The table lists the lattice parameter c, Fermi velocity, mean nearest-neighbour distance and density of 12 crystals with the hcp structure, calculated with r2SCAN+rVV10 in VASP 6.6.1.

```
crystal  c (Å)  mean Fermi velocity (×10⁵ m/s)  mean nearest-neighbour distance (Å)  density (g/cm³)
Al       4.628                          15.269                               2.8179            2.816
Zn       4.801                          15.256                               2.6140            7.644
Au       4.850                          13.874                               2.8776           18.807
Mg       5.134                          10.121                               3.1526            1.807
Li       5.147                           8.440                               3.0696            0.549
Os       4.318                           8.173                               2.6751           22.569
Co       4.004                           3.911                               2.4541            9.337
Fe       3.839                           3.829                               2.3773            9.451
Yb       6.290                           3.496                               3.7926            7.336
Ti       4.627                           3.186                               2.8661            4.620
Ni       4.061                           2.548                               2.4383            9.323
Sc       5.175                           2.403                               3.2213            3.017
```

Al has the highest Fermi velocity in the table (15.269 ×10⁵ m/s). The lowest belongs to Sc (2.403 ×10⁵ m/s). The density and the Fermi velocity vary here without a clear connection.